Unnamed-code calculations with PBEsol gave the mean nearest-neighbour distance, density of states near the Fermi level and work function of the 15 films that contain lead in the table.

| crystal | crystal structure | film | mean nearest-neighbour distance (Å) | DOS within 0.2 eV of the Fermi level (states/eV per atom) | work function (eV) |
|---|---|---|---|---|---|
| SiSn2Pb(11-20) | R3m | 6.7 Å | 2.72 | 0.5 | 4.61 |
| Ge4Sn3Pb(100) | – | 11 Å, Pb at the surface | 2.72 | 0.4 | 3.99 |
| Ta10Si3Pb2(101) | – | 10 Å, Pb at the surface | 2.60 | 0.7 | 4.07 |
| Ge3Sn2Pb3(0001) | – | 11 Å, Ge at the surface | 2.96 | 0.5 | 4.46 |
| Th5In2Pb3(11-20) | – | 9 Å, In at the surface | 3.28 | 1.1 | 3.28 |
| Nb5Cd9Pb6(111) | – | 12 Å, Pb at the surface | 2.95 | 0.6 | 3.97 |
| SnPb3(0001) | P6_3/mmc | 11.3 Å | 3.28 | 0.5 | 3.96 |
| Pb5S2O8(010) | – | 15 Å, S at the surface | 2.18 | 0.1 | 6.05 |
| Mg2Hg3Pb(001) | – | 14 Å, Pb at the surface | 2.98 | 0.3 | 3.69 |
| Si2Ge3Pb(010) | Imm2 | 6.1 Å | 2.47 | 0.3 | 4.80 |
| Hf2Ge3Pb(100) | – | 8 Å, Pb at the surface | 2.73 | 0.6 | 4.27 |
| Sn4Pb(100) | I-4m2 | 7.0 Å | 2.95 | 0.4 | 4.10 |
| Th5Sn2Pb3(11-20) | – | 9 Å, Sn at the surface | 3.28 | 0.8 | 3.33 |
| ThPb(11-20) | – | 9 Å, Pb at the surface | 3.32 | 0.9 | 3.31 |
| ThPb3(111) | – | 11 Å, Pb at the surface | 3.28 | 0.8 | 3.73 |

On the whole, the mean nearest-neighbour distance is smaller for crystals whose work function is larger. An exception: Ge3Sn2Pb3(0001) has a larger work function than Ge4Sn3Pb(100) (4.46 eV against 3.99 eV), yet its mean nearest-neighbour distance is larger (2.96 Å against 2.72 Å).

Close in work function (3.99 eV, 3.96 eV), Ge4Sn3Pb(100) and SnPb3(0001) are clearly apart in mean nearest-neighbour distance (2.72 Å, 3.28 Å). Of all entries, Pb5S2O8(010) reaches the largest work function, 6.05 eV, while Th5In2Pb3(11-20) has the smallest work function, 3.28 eV. Crystals that contain thorium (4 in the table) average 3.41 eV in work function, while the others average 4.36 eV.